### Crystals that contain fluorine: maximum atomic spin moment and band gap on the k-point mesh

Calculated values of maximum atomic spin moment and band gap on the k-point mesh are tabulated for 9 crystals that contain fluorine. The method is PBE+U and the program VASP. Gaps under 0.1 eV are given as zero. The mean atomic mass column is obtained from the formula, not from the calculations.

| crystal | structure | max. spin moment of an atom (μB) | gap on the k-point mesh (eV) | mean atomic mass (u) |
|---|---|---|---|---|
| Cs2Cr3CuF12 | R-3m | 3.02 | 0.00 | 40 |
| CrCu5F8 | R-3m | 2.98 | 0.46 | 37 |
| KFePdF5 | Imma | 3.79 | 0.48 | 37 |
| CsFePdF5 | Imma | 3.79 | 0.80 | 49 |
| VFeO2F2 | Pmc2_1 | 4.28 | 1.24 | 29 |
| CsRbCr2F10 | P2_1 | 2.02 | 1.76 | 37 |
| LiVMnF6 | P321 | 4.68 | 2.61 | 25 |
| K4Na5Fe3F18 | P-3m1 | 4.43 | 3.56 | 26 |
| Na4FeF7 | F-43m | 4.45 | 4.25 | 23 |

The extremes of band gap on the k-point mesh are Na4FeF7 with 4.25 eV and Cs2Cr3CuF12 with 0.00 eV. There is a general tendency for the mean atomic mass to decrease as the band gap on the k-point mesh increases. CsFePdF5 and CrCu5F8 go against this: CsFePdF5 has the larger band gap on the k-point mesh (0.80 eV against 0.46 eV), yet its mean atomic mass is higher (49 u against 37 u). For the 3 crystals that contain chromium, the mean band gap on the k-point mesh is 0.74 eV. The remaining crystals give 2.16 eV. Whether each of these crystals can be made is not something such calculations reveal, and some are known only on paper.